I calculated the elastic constant C11, Young's modulus and lattice parameter a of 9 crystals of space group Fm-3m that contain oxygen with MACE-MPA-0 in MACE. The results are in the table.

```
crystal    C11 (GPa)  Young's modulus (GPa)  a (Å)
KScTi2O6         349                    251  7.725
BaSrNb2O6        309                    190  8.230
KSn2BiO6         291                    212  8.139
Sr2SnPbO6        251                    107  8.405
Ba2RuBiO6        222                    127  8.591
Sr2SbPO6         196                     95  8.020
Ca2LiReO6        155                    114  7.752
Sr2LiReO6        137                    123  7.936
Ba2LiReO6        107                     96  8.238
```

The Young's modulus is highest for KScTi2O6 (251 GPa) and lowest for Sr2SbPO6 (95 GPa). Crystals with a higher Young's modulus mostly have a higher elastic constant C11 as well, though not without exceptions. Not every pair follows the tendency. Sr2LiReO6 has a higher Young's modulus than Sr2SnPbO6 (123 GPa against 107 GPa), yet its elastic constant C11 of 137 GPa is lower than the 251 GPa of Sr2SnPbO6. Along Ca2LiReO6 114 GPa, Sr2LiReO6 123 GPa, Ba2LiReO6 96 GPa, where only one element moves down a group, the Young's modulus does not change in one direction.